# Sheets that contain hafnium: mean nearest-neighbour distance and band gap

The table lists mean nearest-neighbour distance and band gap for 14 sheets that contain hafnium. All values were calculated with r2SCAN+rVV10 in VASP.

| crystal | form | mean nearest-neighbour distance (Å) | band gap (eV) |
|---|---|---|---|
| ZrHfSn2Te8 | single layer | 2.8967 | 0.000 |
| HfTe2 | single layer | 2.8831 | 0.000 |
| HfTaTe4 | 2 layers | 2.8219 | 0.000 |
| Zr2HfSnSe8 | 2 layers | 2.6712 | 0.431 |
| HfSe2 | 4 layers | 2.6662 | 0.849 |
| ZrHfTe2S2 | 2 layers | 2.6528 | 0.000 |
| HfTaTe2S2 | single layer | 2.5968 | 0.000 |
| HfSeS | 3 layers | 2.5810 | 1.039 |
| HfS2 | single layer | 2.5380 | 1.645 |
| HfTiSe2S2 | 2 layers | 2.4971 | 0.363 |
| Hf2TiS6 | single layer | 2.4664 | 1.048 |
| Hf2IBrN2 | single layer | 2.4094 | 1.243 |
| Hf2BrN2Cl | single layer | 2.3396 | 2.499 |
| Hf2BrN2F | single layer | 2.2711 | 2.842 |

- Where the band gap is larger, the mean nearest-neighbour distance is usually smaller.
- The trend is not followed by Zr2HfSnSe8 and HfTaTe2S2. The band gap of Zr2HfSnSe8 is larger (0.431 eV, against 0.000 eV for HfTaTe2S2), while the mean nearest-neighbour distance of Zr2HfSnSe8, at 2.6712 Å, is larger than the 2.5968 Å of HfTaTe2S2.
- The mean band gap is 2.195 eV for the 3 crystals that contain bromine and 0.489 eV for all others.